## Defect formation energy and outward shift of the neighbours of gallium vacancies

Below are defect formation energy and outward shift of the neighbours of 12 gallium vacancies. All values were calculated with MACE-MPA-0+D3(BJ) in MACE.

```
crystal	crystal structure	defect	defect formation energy (eV)	mean outward shift of neighbours (Å)
GaSe	P6_3/mmc	Ga vacancy, cell of 31 atoms	1.3	-0.616
Ga4TeSe3	P3m1	Ga vacancy (site 3 of 4), cell of 31 atoms	2.2	-0.403
GaInSbP	Pmm2	Ga vacancy, cell of 31 atoms	1.5	-0.301
Al2Ga3AsP4	Imm2	Ga vacancy (next to 2 As and 2 P), cell of 29 atoms	2.8	-0.290
Ga8Te2Se3S3	P1	Ga vacancy (site 5 of 8), cell of 31 atoms	2.2	-0.274
NbGaSe2S2	Pm	Ga vacancy, cell of 23 atoms	2.3	-0.216
GaIn3As3P	R3m	Ga vacancy, cell of 31 atoms	2.4	-0.150
GaInP2	P3m1	Ga vacancy (site 2 of 3), cell of 35 atoms	3.2	-0.113
AlGa2N3	P3m1	Ga vacancy (site 1 of 2), cell of 23 atoms	7.5	0.127
Ga4GeO8	C2/m	Ga vacancy (6-fold site), cell of 25 atoms	10.0	0.146
Al3Ga2InN6	Cm	Ga vacancy (site 2 of 2), cell of 35 atoms	6.9	0.165
Ga2InN3	P6_3mc	Ga vacancy (site 1 of 2), cell of 35 atoms	7.0	0.262
```

The Ga vacancy in Ga4GeO8 has the highest defect formation energy in the table, 10.0 eV, and the Ga vacancy in GaSe the lowest, 1.3 eV. Crystals with a larger outward shift of the neighbours mostly have a higher defect formation energy as well. The Ga vacancy in NbGaSe2S2 does not fit this trend. Its outward shift of the neighbours is larger than that of the Ga vacancy in Al2Ga3AsP4 (-0.216 Å against -0.290 Å), yet its defect formation energy is lower (2.3 eV against 2.8 eV). Mean defect formation energy: 7.1 eV for the 3 crystals that contain nitrogen, 3.1 eV for the rest. Neutral defects only. Atoms are exchanged with the pure elements.